# Table of mean nearest-neighbour distance, electronic permittivity and birefringence across crystals that contain yttrium

This memo covers 8 crystals that contain yttrium. Their mean nearest-neighbour distance, electronic permittivity and birefringence come from PBE calculations run in VASP 6.6.1 and are given in the table that follows.

| crystal | structure | mean nearest-neighbour distance (Å) | electronic relative permittivity | birefringence, extraordinary less ordinary index |
|---|---|---|---|---|
| YAl2GaN4 | P3m1 | 1.961 | 6.0 | −0.11 |
| YAgO2 | R-3m | 2.375 | 5.4 | −0.02 |
| LaLu2YO6 | P-3m1 | 2.224 | 4.1 | −0.04 |
| YAl2InO6 | R3 | 1.998 | 4.0 | −0.09 |
| YAlO3 | P6_3/mmc | 1.946 | 3.8 | −0.04 |
| NaYO2 | R-3m | 2.362 | 3.6 | −0.21 |
| YPO4 | I4_1/amd | 1.684 | 3.3 | 0.12 |
| Cs2LiYCl6 | Fm-3m | 2.869 | 2.9 | 0.00 |

Of the crystals listed, Cs2LiYCl6 has the largest mean nearest-neighbour distance (2.869 Å) and YPO4 has the smallest mean nearest-neighbour distance (1.684 Å). Knowing the mean nearest-neighbour distance of a crystal in this set does not tell you much about its electronic permittivity. With almost equal mean nearest-neighbour distance, 2.375 Å for YAgO2 and 2.362 Å for NaYO2, the two crystals still differ clearly in electronic permittivity, at 5.4 and 3.6.